## Worked example: density, formation energy and mean nearest-neighbour distance of crystals that contain platinum

Consider the following 12 crystals that contain platinum. Their density, formation energy and mean nearest-neighbour distance were calculated using GPAW at the SCAN level, and the results are given in the table. The mean atomic mass column is obtained from the formula alone, not from the computed results.

| crystal | density (g/cm³) | formation energy (eV/atom) | mean nearest-neighbour distance (Å) | mean atomic mass (u) |
|---|---|---|---|---|
| BaPt (NiAs type) | 9.116 | −0.92 | 2.960 | 166.2 |
| PtBi (CsCl type) | 16.084 | 0.08 | 3.004 | 202.0 |
| AlPt (CsCl type) | 13.176 | −1.18 | 2.629 | 111.0 |
| PtBi (NiAs type) | 15.053 | −0.32 | 2.794 | 202.0 |
| Cd2Pt (antifluorite) | 11.010 | −0.31 | 2.740 | 140.0 |
| PtPb2 (fluorite) | 13.516 | −0.23 | 2.897 | 203.2 |
| In2Pt (antifluorite) | 11.078 | −0.69 | 2.745 | 141.6 |
| CsKPtF6 (F-43m) | 5.065 | −2.38 | 2.185 | 53.5 |
| Al2CuPt (P3m1) | 8.986 | −0.35 | 2.508 | 78.1 |
| Al2Pt (antifluorite) | 8.187 | −1.17 | 2.541 | 83.0 |
| Al2PtIr (Heusler) | 13.521 | −1.10 | 2.601 | 110.3 |
| TaPtRu2 (Heusler) | 16.135 | −0.12 | 2.683 | 144.5 |

Crystals with a higher formation energy tend, on the whole, to have a higher mean atomic mass as well. This does not hold for every pair. Although the formation energy of Cd2Pt (−0.31 eV/atom) is higher than that of BaPt (−0.92 eV/atom), the mean atomic mass of Cd2Pt is lower: 140.0 u against 166.2 u. Of all the crystals listed, PtBi (CsCl type) has the highest formation energy (0.08 eV/atom) and CsKPtF6 the lowest (−2.38 eV/atom).